The table lists the minimum direct gaps of 11 crystals that contain zinc, calculated with HSEsol in VASP. Before these calculations, the structures were relaxed with HSE06. The mean atomic mass comes from the formula alone, not from the calculations.

```
crystal              mean atomic mass (u)  minimum direct gap (eV)
ZnSiN2 (Pna2_1)                     30.37                    5.120
V2Zn2O7 (C2/m)                      31.33                    4.114
ZnMoO4 (P2/c)                       37.55                    3.712
ZnAlNO (Pca2_1)                     30.59                    3.561
Mg2ZnCdO4 (P3m1)                    36.30                    2.165
ZnTe (wurtzite)                     96.49                    2.064
Mg2Zn2HgSe5 (I-4m2)                 77.48                    1.764
ZnSiAs2 (I-42d)                     60.83                    1.728
Zn6SeS5 (P-62m)                     52.63                    1.291
ZnCdCu4Sn2S8 (C2)                   57.87                    1.282
Mg4ZnHgAs4 (P3m1)                   66.29                    0.699
```

In most cases, a crystal whose mean atomic mass is higher has a smaller minimum direct gap. Compare ZnTe with ZnCdCu4Sn2S8: the mean atomic mass is 96.49 u and 57.87 u, so ZnTe has the higher mean atomic mass. The minimum direct gap of ZnTe (2.064 eV) is nevertheless larger than that of ZnCdCu4Sn2S8 (1.282 eV). Averaged over the 4 crystals that contain oxygen, the minimum direct gap is 3.388 eV. Averaged over the others, it is 1.993 eV. The minimum direct gap ranges from 0.699 eV for Mg4ZnHgAs4 to 5.120 eV for ZnSiN2.